## Densities of states near the Fermi level of crystals that contain arsenic

We calculated the densities of states near the Fermi level for 14 crystals that contain arsenic, using AM05 in SIESTA, and collected the results in the table that follows. All crystal structures had been relaxed with r2SCAN before these calculations were run. Unlike the other columns, the mean atomic mass follows from the formula alone.

| crystal | structure | mean atomic mass (u) | DOS within 0.2 eV of the Fermi level (states/eV per atom) |
|---|---|---|---|
| Al4SbAs2N | Pmm2 | 49.19 | 0.070 |
| Ga4SbAs2N | Pmm2 | 70.56 | 0.134 |
| In4SbAs2N | Pmm2 | 93.11 | 0.138 |
| AlNi5As | P4/mmm | 56.48 | 0.206 |
| GaNi5As | P4/mmm | 62.59 | 0.229 |
| Cu3AsS4 | P-43m | 49.23 | 0.290 |
| LaPd2As2 | I4/mmm | 100.32 | 0.320 |
| CaPd2As2 | I4/mmm | 80.55 | 0.373 |
| SrPd2As2 | I4/mmm | 90.06 | 0.388 |
| W3As4 | I4/mmm | 121.60 | 0.545 |
| Ni5SiAs | P4/mmm | 56.64 | 0.581 |
| MoAs | Pnma | 85.44 | 0.604 |
| Ni5GeAs | P4/mmm | 63.00 | 0.612 |
| CaBAs | C2/m | 41.94 | 0.744 |

Of all the crystals here, the density of states near the Fermi level is highest for CaBAs (0.744 states/eV per atom) and lowest for Al4SbAs2N (0.070 states/eV per atom). Knowing the density of states near the Fermi level of a crystal here doesn't tell you much about its mean atomic mass, since the two aren't related in any obvious way. In Al4SbAs2N 0.070 states/eV per atom, Ga4SbAs2N 0.134 states/eV per atom, In4SbAs2N 0.138 states/eV per atom, one element steps down its group while the rest stay put, and each step raises the density of states near the Fermi level.